This entry collects outward shift of the neighbours, defect formation energy and gap between filled and empty levels for 10 oxygen vacancies. The values come from PBEsol calculations carried out in VASP.

```
crystal,crystal structure,defect,mean outward shift of neighbours (Å),defect formation energy (eV),gap between filled and empty levels (eV)
MnH2O2,–,"O vacancy, sheet, cell of 34 atoms",-1.21,3.5,0.4
CoAgO2,R-3m,"O vacancy, cell of 27 atoms",-0.21,3.0,0.4
ZnCdO2,P-4m2,"O vacancy, −2.4% biaxial strain in the (001) plane, cell of 31 atoms",-0.12,2.7,1.1
MgZnO2,I-42d,"O vacancy, +0.75% biaxial strain in the (001) plane, cell of 31 atoms",-0.10,4.8,1.6
AlGa3O6,R3,"O vacancy (site 2 of 2), cell of 39 atoms",-0.09,5.0,2.7
Ba3TiAl2O8,Cm,"O vacancy (site 8 of 8), cell of 27 atoms",-0.08,5.8,0.4
MnAl2O4,spinel,"O vacancy, cell of 27 atoms",-0.08,6.1,1.1
SiGe2SnO8,P2,"O vacancy (next to 2 Ge and 1 Sn), cell of 23 atoms",-0.05,4.4,1.2
Ba2SrHf3O9,Cmmm,"O vacancy (site 3 of 4), cell of 29 atoms",-0.02,6.8,0.3
Al2GaInO6,Cm,"O vacancy (next to 3 Al), cell of 29 atoms",0.03,6.4,1.4
```

Where the defect formation energy is higher, the outward shift of the neighbours is usually larger too, although the relation is not strict. The O vacancy in MnH2O2 and the O vacancy in ZnCdO2 run against this trend. The defect formation energy of the O vacancy in MnH2O2 is higher (3.5 eV versus 2.7 eV), while its outward shift of the neighbours is smaller (-1.21 Å versus -0.12 Å). The 4 crystals that contain aluminium have a mean defect formation energy of 5.8 eV. For the remainder the mean is 4.2 eV. The defect formation energy ranges from 2.7 eV for the O vacancy in ZnCdO2 to 6.8 eV for the O vacancy in Ba2SrHf3O9.